Minimum direct gaps for a set of crystals that contain arsenic

The table below gives the minimum direct gaps of 10 crystals that contain arsenic, calculated with PBE0 in VASP. The structures were not relaxed in these calculations but had been relaxed with PBE before. The mean atomic mass in the table is not a result of the calculations. It follows directly from the formula.

| crystal | minimum direct gap (eV) | mean atomic mass (u) |
|---|---|---|
| Na3AsH6O7 (R3) | 6.6 | 15.41 |
| Al3As2P (P3m1) | 3.5 | 43.63 |
| AlB2AsP2 (P3m1) | 3.0 | 30.91 |
| Ga3AsP2 (I-4m2) | 2.6 | 57.67 |
| BaGa2As2 (P2_1/c) | 2.5 | 85.32 |
| Ga5As4P (I-4) | 1.9 | 67.93 |
| Al6SbAs2P3 (P3m1) | 1.8 | 43.87 |
| Cs4Sb3As3 (Cm) | 1.6 | 112.17 |
| In5AsP4 (Imm2) | 1.5 | 77.29 |
| In3AsP2 (I-4m2) | 1.4 | 80.22 |

Crystals with a larger minimum direct gap tend, on the whole, to have a lower mean atomic mass. An exception can be seen in BaGa2As2, whose minimum direct gap (2.5 eV) is larger than that of Al6SbAs2P3 (1.8 eV), while its mean atomic mass (85.32 u) is higher than that of Al6SbAs2P3 (43.87 u). The tendency does not hold for Cs4Sb3As3 and In3AsP2 either. Of these two, Cs4Sb3As3 has the larger minimum direct gap (1.6 eV versus 1.4 eV), and yet its mean atomic mass of 112.17 u is higher than that of In3AsP2, which is 80.22 u. The minimum direct gap is largest for Na3AsH6O7 and smallest for In3AsP2, at 6.6 eV and 1.4 eV.